**Table of formation energy and density for a set of crystals that contain tin**

For this screening we calculated the formation energy and density of 11 crystals that contain tin using optB88-vdW as implemented in CP2K, and the results are collected in the table. The mean atomic mass in the table is not a calculated result but follows directly from each formula.

\begin{tabular}{lrrrr}
\hline
crystal & structure & formation energy (eV/atom) & density (g/cm³) & mean atomic mass (u) \\
\hline
Si4Ge4SnC & Cm & 0.2304 & 4.312 & 53.36 \\
Zn2Ru4GeSn & P4/mmm & 0.1220 & 10.141 & 90.80 \\
ZrSn3S8 & C2/m & -0.7911 & 4.149 & 58.65 \\
ZrSnTe4 & P2/m & -0.4795 & 5.903 & 120.06 \\
YPt2Sn & Heusler & -0.8498 & 12.259 & 149.44 \\
CsSnI2Br & Pmmm & -1.3673 & 4.325 & 117.06 \\
TiSn2Se6 & C2/m & -0.5400 & 5.416 & 84.35 \\
SnSeS & P2\_1/m & -0.3839 & 4.979 & 76.58 \\
Cs2SnCl6 & Fm-3m & -1.7850 & 3.570 & 66.36 \\
WSnSe4 & P3m1 & -0.1897 & 6.920 & 103.07 \\
MoSnS4 & Cm & -0.4809 & 4.421 & 57.15 \\
\hline
\end{tabular}

Sorting the table by mean atomic mass shows that the density mostly increases along with it, in the sense that a higher mean atomic mass tends to go with a higher density. Not every crystal fits, though. CsSnI2Br has a mean atomic mass of 117.06 u against 84.35 u for TiSn2Se6, but its density, at 4.325 g/cm³, is lower than the 5.416 g/cm³ of TiSn2Se6. For CsSnI2Br the atoms are heavier than for TiSn2Se6, yet the density is lower. The larger volume per atom explains this: 44.94 Å³ for CsSnI2Br against 25.86 Å³ for TiSn2Se6. The highest density belongs to YPt2Sn and the lowest density to Cs2SnCl6, with 12.259 g/cm³ and 3.570 g/cm³ respectively.